Project table of crystals that contain silver with net spin moment per atom and mean nearest-neighbour distance

Below are calculated net spin moment per atom and mean nearest-neighbour distance for 10 crystals that contain silver. The method throughout is PBE, and the code is VASP.

\begin{tabular}{lrrr}
\hline
crystal & structure & net moment per atom (μB) & mean nearest-neighbour distance (Å) \\
\hline
EuAg5 & P6/mmm & 1.2 & 2.917 \\
CoAg2Au & Pmm2 & 0.5 & 2.798 \\
Gd2AgGe2 & P4/mbm & 2.9 & 2.784 \\
AlCoAg2 & Heusler & 0.3 & 2.701 \\
Al5CoAg2 & P-3m1 & 0.1 & 2.699 \\
GaFe2Cu2Ag3 & Pmmm & 0.6 & 2.668 \\
Co2Cu3AgSn2 & Amm2 & 0.2 & 2.627 \\
CdNiAg3Se4 & P-43m & 0.1 & 2.566 \\
Rb2CrAgF6 & Fm-3m & 0.3 & 2.225 \\
FeAgO2 & Cmcm & 0.0 & 2.036 \\
\hline
\end{tabular}

Crystals with a larger net spin moment per atom tend to have a larger mean nearest-neighbour distance as well, though this is a tendency and not a strict rule. Take Rb2CrAgF6 (net spin moment per atom 0.3 μB, mean nearest-neighbour distance 2.225 Å) and Al5CoAg2 (net spin moment per atom 0.1 μB, mean nearest-neighbour distance 2.699 Å). The first has the larger net spin moment per atom, but its mean nearest-neighbour distance is smaller, which goes against the trend. No crystal in the table has a mean nearest-neighbour distance above that of EuAg5 (2.917 Å) or below that of FeAgO2 (2.036 Å).

These results do not show whether all the crystals here can be made. Some of them exist only on paper.